**Change in volume per atom, substitution energy, gap between filled and empty levels and distance to the site's neighbours of point defects in crystals that contain nitrogen**

Using VASP 6.6.1, I obtained the change in volume per atom, substitution energy, gap between filled and empty levels and distance to the site's neighbours of 7 point defects in crystals that contain nitrogen at the HSE06 level. These calculated values are listed in the table.

```
crystal  crystal structure                      defect  change in volume (%)  substitution energy (eV)  gap between filled and empty levels (eV)  mean distance to neighbours (Å)
Si2SnN4                 Cc   O-doped, cell of 28 atoms                   0.5                      -1.0                                     0.942                             1.71
Al6C3N2               R-3m   P-doped, cell of 44 atoms                   2.6                       1.5                                     0.000                             2.19
Mg3BN3            P6_3/mmc   P-doped, cell of 56 atoms                   3.6                       2.4                                     1.704                             2.32
SiN2                  Pa-3  Ge-doped, cell of 24 atoms                   2.0                       2.7                                     5.977                             1.96
PtN2                  Pa-3  Au-doped, cell of 24 atoms                   1.9                       3.9                                     0.000                             2.14
Hf3N4                I-43d  La-doped, cell of 28 atoms                   4.4                       4.4                                     0.000                             2.47
BN             zinc blende  In-doped, cell of 54 atoms                   5.2                      10.7                                     5.339                             1.90
```

The calculated change in volume per atom is smallest for O-doped Si2SnN4, with 0.5 %, and largest for In-doped BN, with 5.2 %. I observe a general tendency for the substitution energy to be higher in crystals whose change in volume per atom is larger, with some exceptions. This does not hold for P-doped Al6C3N2 and Au-doped PtN2. Although P-doped Al6C3N2 has the larger change in volume per atom (2.6 % against 1.9 %), its substitution energy (1.5 eV) is lower than that of Au-doped PtN2 (3.9 eV).

Defect energies are for neutral defects, with atoms taken from or returned to the pure elements.